The table below covers 12 oxygen vacancies in crystals that contain oxygen. Its columns give the density of states near the Fermi level, maximum shift of a host atom and defect formation energy. None of these values was measured. They come from r2SCAN calculations in the unnamed code.

| crystal | crystal structure | defect | DOS within 0.4 eV of the Fermi level (states/eV per atom) | max. shift of a host atom (Å) | defect formation energy (eV) |
|---|---|---|---|---|---|
| Sr4AlMoO8 | Cmmm | O vacancy (next to 1 Al), cell of 27 atoms | 0.161 | 0.301 | 4.98 |
| YWO4 | Cmmm | O vacancy (4-fold site), cell of 23 atoms | 0.124 | 0.566 | 3.90 |
| Ti6NO2 | P-31m | O vacancy, cell of 26 atoms | 0.622 | 0.044 | 5.70 |
| LiNiP2O7 | C2 | O vacancy (site 2 of 4), cell of 32 atoms | 0.166 | 1.188 | 0.70 |
| Ba3Ti2TaO9 | P-3m1 | O vacancy (next to 1 Ta and 1 Ti), cell of 29 atoms | 0.295 | 0.108 | 6.71 |
| Sc6In2O | Fm-3m | O vacancy, cell of 35 atoms | 1.053 | 0.015 | 6.49 |
| MoO3 | ReO3 type | O vacancy, cell of 31 atoms | 0.153 | 0.112 | 1.79 |
| WSiGe2O8 | Cmm2 | O vacancy (site 3 of 4), cell of 23 atoms | 0.207 | 0.634 | 4.99 |
| Zr4O | R-3 | O vacancy (site 2 of 2), cell of 29 atoms | 0.668 | 0.051 | 0.04 |
| IrWO5 | Amm2 | O vacancy (next to 2 Ir and 1 W), cell of 27 atoms | 0.284 | 0.240 | 2.61 |
| Ba3FeBi2O9 | P-3m1 | O vacancy (next to 1 Fe), cell of 29 atoms | 0.064 | 0.512 | 1.48 |
| Sc3InO | Pm-3m | O vacancy, cell of 34 atoms | 0.757 | 0.029 | 6.85 |

The maximum shift of a host atom spans a range from 0.015 Å for the O vacancy in Sc6In2O to 1.188 Å for the O vacancy in LiNiP2O7. Crystals with a larger maximum shift of a host atom tend to have a lower density of states near the Fermi level. Take the O vacancy in LiNiP2O7 and the O vacancy in Ba3FeBi2O9. The maximum shift of a host atom of the O vacancy in LiNiP2O7 is larger, 1.188 Å against 0.512 Å. But its density of states near the Fermi level is higher, 0.166 states/eV per atom against 0.064 states/eV per atom. We treat the defects as neutral. Atoms added or removed are exchanged with the pure elements, and the energies are given on that basis.